Computed minimum direct gaps across crystals that contain phosphorus

Using GPAW 26.7.0 with HSE06@PBE, we computed the minimum direct gaps for a set of 8 crystals that contain phosphorus, listed in the table that follows. The geometries used here come from an earlier relaxation with r2SCAN. Unlike the other columns, the mean atomic mass is taken straight from the formula.

\begin{tabular}{lrrr}
\hline
crystal & structure & minimum direct gap (eV) & mean atomic mass (u) \\
\hline
AlPO4 & C222\_1 & 7.49 & 20.3 \\
Al4GaP5 & Imm2 & 2.34 & 33.3 \\
Li4HgP2 & R-3m & 2.22 & 41.5 \\
Ga7BP8 & Pm & 1.77 & 46.7 \\
Al5GaAs5P & Cm & 2.38 & 50.9 \\
Ga3InAs2P2 & Cm & 1.46 & 67.0 \\
Ga5As4P & Cm & 1.49 & 67.9 \\
Ba3P4 & Fdd2 & 1.07 & 76.6 \\
\hline
\end{tabular}

AlPO4 stands out with the largest minimum direct gap in the table (7.49 eV), and Ba3P4 has the smallest minimum direct gap (1.07 eV). As a rule, though not without exceptions, a crystal with a higher mean atomic mass in this table has a smaller minimum direct gap. Compare Al5GaAs5P with Li4HgP2: the mean atomic mass is higher for Al5GaAs5P (50.9 u against 41.5 u), while the minimum direct gap is larger (2.38 eV against 2.22 eV). For the 3 entries that contain aluminium, the mean minimum direct gap comes to 4.07 eV, while the remaining crystals average 1.60 eV.